Calculations with rev-vdW-DF2 in CP2K gave the minimum direct gaps of the 6 crystals of space group Fm-3m in this table. All crystal structures had first been relaxed with LDA. Only the mean atomic mass is taken from the formula. The calculations do not supply it.

| crystal | minimum direct gap (eV) | mean atomic mass (u) |
|---|---|---|
| BaSrZr2O6 | 3.4 | 50.3 |
| Cs2YAgF6 | 3.5 | 57.7 |
| Cs2RbYF6 | 6.6 | 55.4 |
| Cs2KYF6 | 7.1 | 50.8 |
| Cs2NaYF6 | 7.7 | 49.2 |
| Cs2LiYF6 | 8.1 | 47.6 |

Where the mean atomic mass is higher, the minimum direct gap tends to be smaller. The tendency does not hold for Cs2RbYF6 against BaSrZr2O6. With a mean atomic mass of 55.4 u against 50.3 u, Cs2RbYF6 still has a minimum direct gap of 6.6 eV, which is larger than the 3.4 eV of BaSrZr2O6. Across Cs2LiYF6 8.1 eV, Cs2NaYF6 7.7 eV, Cs2KYF6 7.1 eV, Cs2RbYF6 6.6 eV, where one element moves down its group, the minimum direct gap drops step by step. The minimum direct gap ranges from 3.4 eV for BaSrZr2O6 to 8.1 eV for Cs2LiYF6.